This table holds calculated elastic constant C12 and mean nearest-neighbour distance for 7 crystals with the rock-salt structure that contain oxygen. The method was rigid-ion Morse, and the program LAMMPS.

```
crystal  C12 (GPa)  mean nearest-neighbour distance (Å)
ZnO          123.6                                2.084
NiO          116.8                                2.095
CoO          107.1                                2.121
MgO          105.1                                2.120
CaO           45.6                                2.387
SrO           28.4                                2.573
BaO           17.1                                2.751
```

A higher elastic constant C12 mostly goes together with a smaller mean nearest-neighbour distance in this table. Against the tendency, CoO shows a higher elastic constant C12 than MgO (107.1 GPa against 105.1 GPa) together with a larger mean nearest-neighbour distance (2.121 Å against 2.120 Å).

The series MgO 2.120 Å, CaO 2.387 Å, SrO 2.573 Å, BaO 2.751 Å replaces one element by the next heavier member of its group each time. The mean nearest-neighbour distance increases at every step. The mean nearest-neighbour distance ranges from 2.084 Å for ZnO to 2.751 Å for BaO.